# On the density and volume per atom of crystals that contain carbon

Calculations with GPAW 26.7.0 at the PBEsol level furnish the density and volume per atom of the 10 crystals that contain carbon collected in the following table.

| crystal | density (g/cm³) | volume per atom (Å³) |
|---|---|---|
| Si7C (Pmm2) | 2.52 | 17.2 |
| Cr4AlGaC2 (P-6m2) | 6.31 | 10.8 |
| Si4PbC5 (I-4m2) | 5.40 | 11.7 |
| Ge4SnC (C2) | 6.25 | 18.6 |
| TaVC2 (R3m) | 8.52 | 12.5 |
| Si5Ge4C (Imm2) | 3.94 | 18.7 |
| Lu2CoRhC2 (Pmmm) | 10.27 | 14.4 |
| AlB12C2 (R-3m) | 2.61 | 7.7 |
| Ge5C (P2/m) | 5.51 | 18.9 |
| Si3Ge2C (Imm2) | 3.94 | 16.9 |

Of the crystals in the table, Ge5C has the largest volume per atom, at 18.9 Å³, and AlB12C2 the smallest, at 7.7 Å³. No evident connection between the density and the volume per atom emerges from these values.

The density of a crystal is its mean atomic mass divided by its volume per atom. With the mass in u and the volume in Å³, the quotient is multiplied by 1.6605 to give g/cm³. A mean volume per atom of 18.3 Å³ is found for the 4 crystals that contain germanium, and one of 12.4 Å³ for the remaining crystals. Cr4AlGaC2 and Ge4SnC have almost the same density (6.31 g/cm³ and 6.25 g/cm³), but clearly different volumes per atom: 10.8 Å³ and 18.6 Å³.